The following table reports calculated work function and density of states near the Fermi level for 11 films with (001) faces, obtained with PBE in VASP. The crystal structures used in these calculations had been relaxed beforehand with PBEsol.

| crystal | crystal structure | film | work function (eV) | DOS within 0.2 eV of the Fermi level (states/eV per atom) |
|---|---|---|---|---|
| TiN(001) | rock salt | 4.2 Å | 2.6 | 0.56 |
| Nb(001) | bcc | 11.4 Å | 3.5 | 1.19 |
| NbH(001) | I4/mmm | 11.8 Å | 3.7 | 0.85 |
| YSb(001) | rock salt | 9.2 Å | 3.9 | 0.13 |
| TiSi2(001) | Fddd | 4.2 Å | 4.0 | 0.80 |
| Ti2Zn(001) | I4/mmm | 10.7 Å | 4.0 | 1.36 |
| Ti(001) | fcc | 16.2 Å | 4.1 | 1.93 |
| Al2CoNi(001) | P2_1 | 9.1 Å | 4.4 | 0.63 |
| CoNiSiGe(001) | P2_1 | 13.6 Å | 4.7 | 0.41 |
| Ni2Mo(001) | Immm | 11.4 Å | 5.1 | 1.05 |
| CuSe2(001) | Pa-3 | 6.0 Å | 5.2 | 0.84 |

We find no evident connection between the work function and the density of states near the Fermi level for this set of crystals.